Point defects in crystals that contain iridium, maximum shift of a host atom and defect formation energy

Calculated maximum shift of a host atom and defect formation energy of 18 point defects in crystals that contain iridium are given below. Method: MACE-MPA-0. Program: MACE.

| crystal | crystal structure | defect | max. shift of a host atom (Å) | defect formation energy (eV) |
|---|---|---|---|---|
| NiIrAs | P4/nmm | Ir-on-As antisite, cell of 24 atoms | 0.225 | 1.7 |
| Ni7IrSi6Ge2 | Pm | Si-on-Ge antisite (next to 1 Ir, 5 Ni and 2 Si), cell of 32 atoms | 0.081 | −0.5 |
| Al3CoCuIr | P4mm | Cu vacancy, cell of 23 atoms | 0.071 | 0.5 |
| Al4CoCu2Ir | Cmm2 | Al vacancy (site 3 of 3), cell of 31 atoms | 0.093 | 2.6 |
| KIr4O8 | I4/m | B interstitial, cell of 27 atoms | 1.496 | 0.0 |
| Al4Co3Ir | P4/mmm | Ir vacancy, cell of 31 atoms | 0.097 | 2.0 |
| Ir2Pb2O7 | Fd-3m | O vacancy (4-fold site), cell of 43 atoms | 0.224 | 0.3 |
| Al2CuIr | Cmme | Al vacancy (12-fold site), cell of 31 atoms | 0.250 | 2.0 |
| IrGeP | Pmn2_1 | Ge vacancy, cell of 23 atoms | 0.117 | 2.3 |
| Ir | fcc | Ir interstitial, cell of 28 atoms | 0.381 | 10.6 |
| Ir2P | antifluorite | O interstitial, cell of 25 atoms | 0.074 | 2.4 |
| TiIrO4 | Cmmm | O vacancy (next to 2 Ir and 1 Ti), cell of 23 atoms | 0.184 | 3.4 |
| AlIr | CsCl type | Al-on-Ir antisite, cell of 32 atoms | 0.065 | 4.4 |
| RhIrO4 | Cmmm | Ir-on-Rh antisite, cell of 24 atoms | 0.029 | 0.0 |
| TiAlIr2 | P4/mmm | O interstitial, cell of 33 atoms | 0.360 | −0.1 |
| ThIrSi3 | I4mm | Si-on-Ir antisite, −2% biaxial strain in the (001) plane, cell of 25 atoms | 0.161 | 3.9 |
| NiPd2IrGe2 | P-4m2 | Ge-on-Ir antisite, cell of 24 atoms | 0.186 | 1.1 |
| CoIrSiGe | P2_1 | Ge-on-Si antisite, cell of 32 atoms | 0.086 | 0.8 |

Defect formation energy and maximum shift of a host atom show no clear relation in this table. The 4 crystals that contain oxygen have a mean maximum shift of a host atom of 0.483 Å, the others one of 0.161 Å. The largest maximum shift of a host atom belongs to the B interstitial in KIr4O8, at 1.496 Å. The smallest belongs to the Ir-on-Rh antisite in RhIrO4, at 0.029 Å.

Charge state: neutral. Reference for atoms added or removed: the pure elements.